Calculated net spin moment per atom and density of states near the Fermi level for crystals of three elements

For 15 crystals of three elements, we calculated the net spin moment per atom and density of states near the Fermi level with PBEsol, running GPAW 26.7.0. Here is what came out.

```
crystal    structure  net moment per atom (μB)  DOS within 0.2 eV of the Fermi level (states/eV per atom)
FeMoB2        Pmc2_1                       0.4                                                       0.63
Fe3Ni2Pt        C2/m                       1.6                                                       0.61
ZrMnC          I-4m2                       0.6                                                       0.82
Co3Pt2Re3      P-6m2                       0.3                                                       0.96
MnCuAs          Pmm2                       0.9                                                       0.65
Mn3AlN         Pm-3m                       0.5                                                       0.62
CaIr2O6        P-31m                       0.2                                                       0.74
Fe3Co2Ni      P4/mmm                       2.0                                                       1.04
LaMnGa2       P4/mmm                       0.8                                                       0.85
MnFePb4         I422                       0.9                                                       0.74
TiCu2Pd       P4/mmm                       0.3                                                       1.46
HfTiCl6        Fm-3m                       0.2                                                       0.59
CrFeI4          Cmmm                       0.0                                                       0.77
Fe2NF           R-3m                       0.7                                                       0.63
MnCoTe2         Pmma                       0.6                                                       0.87
```

The net spin moment per atom and the density of states near the Fermi level don't seem to be connected in any clear way here. The density of states near the Fermi level is highest for TiCu2Pd and lowest for HfTiCl6, with values of 1.46 states/eV per atom and 0.59 states/eV per atom.